Calculated Fermi velocity and density of states near the Fermi level for a set of crystals of three elements

The following table reports calculated values of the Fermi velocity and density of states near the Fermi level for 16 crystals of three elements, obtained at the PBE+SOC level in Elk 10.4.9. The crystal structures used here had previously been relaxed with PBE.

| crystal | structure | mean Fermi velocity (×10⁵ m/s) | DOS within 0.2 eV of the Fermi level (states/eV per atom) |
|---|---|---|---|
| Li2MgHg | Heusler | 9.538 | 0.338 |
| LiGa2Ir | Heusler | 7.240 | 0.420 |
| LiTaRu2 | Heusler | 3.803 | 0.851 |
| Li2MgCd | Heusler | 9.683 | 0.357 |
| LiZn2Ir | Heusler | 7.750 | 0.312 |
| LiCrRu2 | Heusler | 3.370 | 0.826 |
| WMoN2 | P-3m1 | 7.094 | 0.453 |
| Li2MgPb | Heusler | 8.006 | 0.262 |
| ZrCu2Hg | Heusler | 5.317 | 0.351 |
| KInPd | half-Heusler | 4.862 | 0.529 |
| TaCdSe2 | P-6m2 | 4.069 | 0.600 |
| LiAl2Ir | Heusler | 7.259 | 0.393 |
| TaPbSe2 | P-6m2 | 4.698 | 0.431 |
| Li2MgIn | Heusler | 9.772 | 0.316 |
| Li2MgSn | Heusler | 7.733 | 0.234 |
| LiRu2W | Heusler | 3.797 | 0.735 |

The highest density of states near the Fermi level in the set belongs to LiTaRu2 (0.851 states/eV per atom), and the lowest to Li2MgSn (0.234 states/eV per atom). Taken together, the entries show the Fermi velocity falling as the density of states near the Fermi level grows in most cases, so that a higher density of states near the Fermi level mostly goes with a lower Fermi velocity. One departure from the trend concerns Li2MgCd and Li2MgSn. Although the density of states near the Fermi level of Li2MgCd is higher, at 0.357 states/eV per atom compared with 0.234 states/eV per atom, its Fermi velocity is higher, 9.683 ×10⁵ m/s against 7.733 ×10⁵ m/s. For the 3 crystals that contain ruthenium, the mean density of states near the Fermi level comes to 0.804 states/eV per atom, and for the remaining crystals to 0.384 states/eV per atom.